Here we list band gap and lattice parameter a for 9 crystals with the spinel structure. The calculations used PBE and were run in VASP. The mean atomic mass is given by the formula of each crystal. It is not a result of the calculations.

| crystal | band gap (eV) | a (Å) | mean atomic mass (u) |
|---|---|---|---|
| Ga2CdSe4 | 0.000 | 11.11 | 81 |
| LiV2O4 | 0.000 | 8.27 | 25 |
| LiMn2S4 | 0.000 | 9.84 | 35 |
| ZnFe2Se4 | 0.000 | 10.24 | 70 |
| Y2MnSe4 | 0.615 | 11.60 | 78 |
| GeNi2O4 | 0.805 | 8.32 | 36 |
| In2CdS4 | 1.034 | 11.02 | 67 |
| CaSc2S4 | 1.961 | 11.05 | 37 |
| ZnAl2S4 | 2.493 | 10.09 | 35 |

Ga2CdSe4 and In2CdS4 have nearly the same lattice parameter a (11.11 Å and 11.02 Å). Their band gap differs clearly: 0.000 eV against 1.034 eV. Knowing the lattice parameter a of a crystal here does not help predict its band gap.